For 15 point defects in crystals that contain tungsten I computed the density of states near the Fermi level and distance to the site's neighbours with PBEsol in GPAW. The table gives the results.

| crystal | crystal structure | defect | DOS within 0.4 eV of the Fermi level (states/eV per atom) | mean distance to neighbours (Å) |
|---|---|---|---|---|
| AlWMo2 | Heusler | 25% Hg | 0.79 | 2.78 |
| AlW3C2 | P6_3/mmc | 25% In | 0.61 | 3.01 |
| W5Mo3 | C2/m | 16.7% Re | 0.56 | 2.72 |
| V3WC4 | Pm-3m | 25% B | 0.53 | 2.11 |
| NbWSiC | Pmm2 | 25% N | 0.42 | 2.19 |
| WP | WC type | 12.5% S | 0.39 | 2.45 |
| TaW2Mo2C5 | P3m1 | 25% Mn | 0.34 | 2.06 |
| WB2 | P6_3/mmc | 6.25% Ta | 0.27 | 2.35 |
| Ta2WMoSi8 | Cmm2 | 25% Nb | 0.25 | 2.65 |
| Al5CuWMo | P4/mmm | Co-doped, cell of 32 atoms | 0.23 | 2.74 |
| WSiGe | I4mm | 20% Sb | 0.22 | 2.75 |
| WTe2 | – | 6.25% Br, sheet | 0.21 | 2.73 |
| W4Si5Ge3 | Amm2 | Bi-doped, cell of 36 atoms | 0.20 | 2.76 |
| WMoSi2Ge2 | P4mm | 6.25% Ga | 0.20 | 2.67 |
| K2ZrWO6 | P4/mmm | Sb-doped, cell of 40 atoms | 0.03 | 1.99 |

Knowing the distance to the site's neighbours of a crystal here says little about its density of states near the Fermi level.